## Mean nearest-neighbour distance and band gap of crystals that contain lead from calculation

The mean nearest-neighbour distance and band gap in this table belong to 13 crystals that contain lead and result from calculations with HSE06 in the unnamed code. Note the difference in origin: the calculations give the other values, while the formula gives the mean atomic mass.

```json
[
  {"crystal": "RuPb2", "structure": "P4/mmm", "mean atomic mass (u)": 171.8, "mean nearest-neighbour distance (Å)": 2.8458, "band gap (eV)": 0.0},
  {"crystal": "Co2Sn3Pb", "structure": "Fmm2", "mean atomic mass (u)": 113.5, "mean nearest-neighbour distance (Å)": 2.7021, "band gap (eV)": 0.0},
  {"crystal": "HgPb2Te2Se", "structure": "I4/mmm", "mean atomic mass (u)": 158.2, "mean nearest-neighbour distance (Å)": 2.7851, "band gap (eV)": 0.0},
  {"crystal": "BaCaPb4", "structure": "Pnma", "mean atomic mass (u)": 167.7, "mean nearest-neighbour distance (Å)": 3.2255, "band gap (eV)": 0.0},
  {"crystal": "Nb6PbS16", "structure": "Amm2", "mean atomic mass (u)": 55.5, "mean nearest-neighbour distance (Å)": 2.3622, "band gap (eV)": 0.0},
  {"crystal": "HfPb2", "structure": "Cmcm", "mean atomic mass (u)": 197.6, "mean nearest-neighbour distance (Å)": 3.0832, "band gap (eV)": 0.0},
  {"crystal": "InFe2Pb", "structure": "Imm2", "mean atomic mass (u)": 108.4, "mean nearest-neighbour distance (Å)": 2.7454, "band gap (eV)": 0.0},
  {"crystal": "GePbP2", "structure": "I-42d", "mean atomic mass (u)": 85.4, "mean nearest-neighbour distance (Å)": 2.4793, "band gap (eV)": 0.3},
  {"crystal": "Hg3PbTe4", "structure": "P-43m", "mean atomic mass (u)": 164.9, "mean nearest-neighbour distance (Å)": 2.8993, "band gap (eV)": 0.4},
  {"crystal": "Pb3O4", "structure": "Pbam", "mean atomic mass (u)": 97.9, "mean nearest-neighbour distance (Å)": 2.2044, "band gap (eV)": 2.0},
  {"crystal": "PbTiO3", "structure": "R3m", "mean atomic mass (u)": 60.6, "mean nearest-neighbour distance (Å)": 1.9719, "band gap (eV)": 3.6},
  {"crystal": "K2Ge2Pb2O7", "structure": "P-3", "mean atomic mass (u)": 57.7, "mean nearest-neighbour distance (Å)": 1.9821, "band gap (eV)": 4.2},
  {"crystal": "SrHf2PbO6", "structure": "Imm2", "mean atomic mass (u)": 74.8, "mean nearest-neighbour distance (Å)": 2.1696, "band gap (eV)": 4.7}
]
```

Sort the table by mean nearest-neighbour distance, and the mean atomic mass mostly increases along with it. The tendency breaks for Nb6PbS16 and PbTiO3. With 2.3622 Å against 1.9719 Å, the mean nearest-neighbour distance of Nb6PbS16 is larger, yet its mean atomic mass (55.5 u) is lower than that of PbTiO3 (60.6 u). The mean nearest-neighbour distance is largest for BaCaPb4, at 3.2255 Å, and smallest for PbTiO3, at 1.9719 Å.